Below are the electron affinity, band gap and ionisation energy of 9 films with (11-20) faces, as calculated using PW91 in GPAW. All structures were first relaxed at the PBE level.

| crystal | crystal structure | film | electron affinity (eV) | band gap (eV) | ionisation energy (eV) |
|---|---|---|---|---|---|
| NaHClF(11-20) | R3m | 10.2 Å | 2.2 | 4.8 | 6.991 |
| MgZn3Se2S2(11-20) | P3m1 | 6.0 Å | 3.6 | 2.4 | 6.040 |
| MgZnTe2(11-20) | P3m1 | 8.9 Å | 3.5 | 2.2 | 5.670 |
| Si3Ge4C(11-20) | P3m1 | 3.8 Å | 4.3 | 0.5 | 4.792 |
| ZrCdSeC(11-20) | P3m1 | 8.0 Å | 3.8 | 0.9 | 4.658 |
| AlInCu2O4(11-20) | P-3m1 | 7.8 Å | 4.3 | 0.3 | 4.553 |
| Li4IN(11-20) | R-3m | 3.9 Å | 2.2 | 1.3 | 3.501 |
| SrHfCO(11-20) | R3m | 6.9 Å | 2.0 | 0.8 | 2.844 |
| K4ZnP2(11-20) | R-3m | 14.2 Å | 2.3 | 0.5 | 2.793 |

For band gap, the extremes are NaHClF(11-20) at 4.8 eV and AlInCu2O4(11-20) at 0.3 eV, the former being the largest and the latter the smallest in the table. On the whole, crystals with a higher ionisation energy also have a larger band gap. This does not hold for every pair. Si3Ge4C(11-20) has the higher ionisation energy (4.792 eV against 3.501 eV for Li4IN(11-20)), yet its band gap is smaller: 0.5 eV against 1.3 eV.